### Work function and density of states near the Fermi level of films that contain gallium: calculated values

The following table presents the work function and density of states near the Fermi level of 8 films that contain gallium, as calculated with LDA using SIESTA. The calculations rest on crystal structures obtained beforehand by relaxation with r2SCAN.

```
crystal            crystal structure    film  work function (eV)  DOS within 0.2 eV of the Fermi level (states/eV per atom)
GaIn2Te3(100)                   C2/m  19.2 Å                4.51                                                       0.42
CaGa2(10-10)                P6_3/mmc  15.3 Å                4.51                                                       0.49
TiGa3(111)                Cu3Au type  11.4 Å                4.35                                                       0.33
Ga2InB2Sb5(11-20)                R3m   6.1 Å                4.20                                                       0.16
Li3Ga2(0001)                    R-3m   9.2 Å                4.19                                                       0.48
GaNiIrBi(100)                 Pmn2_1   3.9 Å                4.18                                                       0.57
ScZrGa2Ge2(010)                 Amm2   9.7 Å                4.07                                                       0.46
YGa3(111)                 Cu3Au type  14.6 Å                4.00                                                       0.37
```

The crystals Ga2InB2Sb5(11-20) and GaNiIrBi(100) are almost equal in work function (4.20 eV and 4.18 eV) but distinctly different in density of states near the Fermi level (0.16 states/eV per atom and 0.57 states/eV per atom). In the present set, the work function offers no clear indication of the density of states near the Fermi level.